**Computed gap between filled and empty levels and maximum atomic spin moment across point defects in crystals that contain germanium**

We ran PBEsol calculations in GPAW 26.7.0 for 7 point defects in crystals that contain germanium, and the table shows the resulting gap between filled and empty levels and maximum atomic spin moment.

```
crystal     crystal structure                        defect  gap between filled and empty levels (eV)  max. spin moment of an atom (μB)
CdGeP2                  I-42d    Ti-doped, cell of 32 atoms                                     0.135                             0.925
Hf2SiGeO8                 I-4    Nb-doped, cell of 24 atoms                                     0.728                             0.724
GeSnO4                   Pnc2  Ge vacancy, cell of 23 atoms                                     0.026                             0.339
Ge3N4                   I-43d                       3.12% C                                     0.894                             0.230
HfSiGeSnO8               Imm2    Bi-doped, cell of 48 atoms                                     0.000                             0.181
ZnGeSeC            I2_12_12_1                      12.5% Li                                     0.000                             0.108
In2Ge2O7                Fd-3m    Mg-doped, cell of 44 atoms                                     0.000                             0.051
```

On the whole, gap between filled and empty levels and maximum atomic spin moment rise together here: a larger gap between filled and empty levels usually comes with a larger maximum atomic spin moment. The trend does not hold for Ge3N4 with 3.12% C and Ti-doped CdGeP2. Ge3N4 with 3.12% C has a larger gap between filled and empty levels than Ti-doped CdGeP2 (0.894 eV and 0.135 eV). Its maximum atomic spin moment of 0.230 μB is still smaller than the 0.925 μB of Ti-doped CdGeP2.